The table reports density of states near the Fermi level, distance to the site's neighbours and substitution energy for 10 point defects in crystals that contain carbon. These values were not measured but calculated, with PBEsol in the unnamed plane-wave code.

```
crystal   crystal structure                                                               defect  DOS within 0.4 eV of the Fermi level (states/eV per atom)  mean distance to neighbours (Å)  substitution energy (eV)
Si3C                   Imm2                                            P-doped, cell of 32 atoms                                                        0.2                            1.935                      0.92
SiGe6C                 P3m1                                            B-doped, cell of 32 atoms                                                        0.1                            2.091                      0.20
Ti8C5                  R-3m                                            O-doped, cell of 26 atoms                                                        0.5                            2.153                     −4.15
TiTaC2                 Pmmn                                            W-doped, cell of 32 atoms                                                        0.3                            2.186                      1.88
Nb2W2CN3                 Pm                                           Mo-doped, cell of 24 atoms                                                        0.2                            2.203                     −0.20
Zr3HfC4                Cmmm  Mo-doped, −2.4% biaxial strain in the (110) plane, cell of 32 atoms                                                        0.2                            2.240                      1.79
Zr3CN                   R-3                                           Sc-doped, cell of 30 atoms                                                        0.6                            2.288                      0.32
TaC               rock salt                                           Ag-doped, cell of 54 atoms                                                        0.3                            2.319                      5.82
Hf8CN4                 R-3m                                           As-doped, cell of 26 atoms                                                        0.4                            2.454                      4.34
Cr23C6                Fm-3m                                            V-doped, cell of 29 atoms                                                        0.8                            2.538                     −0.22
```

Values of the substitution energy range from −4.15 eV for O-doped Ti8C5 to 5.82 eV for Ag-doped TaC. When the crystals are compared by substitution energy, no consistent pattern in the distance to the site's neighbours emerges.

Only neutral defects are considered, with energies referred to the pure elements as the source and sink of atoms.